Minimum optical phonon frequency and Fermi velocity across crystals of space group F-43m, as calculated

Using PBE as implemented in VASP, we computed the minimum optical phonon frequency and Fermi velocity of 10 crystals of space group F-43m, and the table shows them side by side.

| crystal | min. optical phonon at Γ (cm⁻¹) | mean Fermi velocity (×10⁵ m/s) |
|---|---|---|
| Li2GaAu | 123.9 | 10.18 |
| LiMgAuPd | 122.4 | 8.39 |
| InNiCuAg | 114.2 | 8.00 |
| Na2InTl | 72.2 | 6.99 |
| Ag2AuBi | 37.3 | 6.93 |
| MgScTlAg | 77.5 | 6.59 |
| LuZnAlPd | 93.5 | 6.37 |
| TaMnAlNi | 194.2 | 2.91 |
| TiTaCuRu | 118.6 | 2.62 |
| MnGaFePt | 155.8 | 1.84 |

Set against each other, the minimum optical phonon frequencies and Fermi velocities of these crystals scatter without a clear pattern.